### Computed effective electron mass, band gap and effective hole mass of sheets that contain selenium

We calculate the effective electron mass, band gap and effective hole mass of 6 sheets that contain selenium with PBE, using GPAW 26.7.0, and collect the results in the table below. The structures come from a prior relaxation with rev-vdW-DF2.

| crystal | form | electron mass (mₑ) | band gap (eV) | hole mass (mₑ) |
|---|---|---|---|---|
| GeSnSeS | 3 layers | 0.41 | 0.568 | 0.426 |
| Ge2Sn2Se3S | 2 layers | 0.25 | 0.687 | 0.281 |
| MoSe2 | 4 layers | 0.62 | 0.954 | 0.979 |
| ScGe2SbSe5 | single layer | 0.36 | 0.770 | 0.301 |
| Ge2SeS | single layer | 0.28 | 1.287 | 0.295 |
| B2SeC | single layer | 0.44 | 0.583 | 0.253 |

The band gap spans from 0.568 eV for GeSnSeS to 1.287 eV for Ge2SeS. For these crystals, knowing the effective hole mass tells us little about the band gap.